## Computed change in volume per atom and distance to the site's neighbours of selected point defects in crystals that contain silicon

For 8 point defects in crystals that contain silicon, the change in volume per atom and distance to the site's neighbours were computed with r2SCAN, using VASP. The results are given in the table.

| crystal | crystal structure | defect | change in volume (%) | mean distance to neighbours (Å) |
|---|---|---|---|---|
| NiSi | Pnma | 25% Au | 10.6 | 2.64 |
| Si5Ge3 | P-43m | 20% In | 8.5 | 2.54 |
| SiO2 | C2 | 12.5% N | 3.2 | 1.68 |
| Si | R-3 | 12.5% As | 2.4 | 2.46 |
| Hf3Ti4TaSi8 | Pm | 6.25% Al | 0.8 | 2.65 |
| Zr2Mo2SiC3 | P6_3mc | 25% Sc | −0.7 | 2.32 |
| Zr3HfSi4S4 | I4mm | N-doped, cell of 24 atoms | −2.4 | 2.53 |
| YSi3 | I4/mmm | 25% Hf | −3.3 | 2.91 |

NiSi with 25% Au has the largest change in volume per atom in the table (10.6 %), and YSi3 with 25% Hf the smallest (−3.3 %). Knowing the change in volume per atom of a crystal in this table tells you little about its distance to the site's neighbours.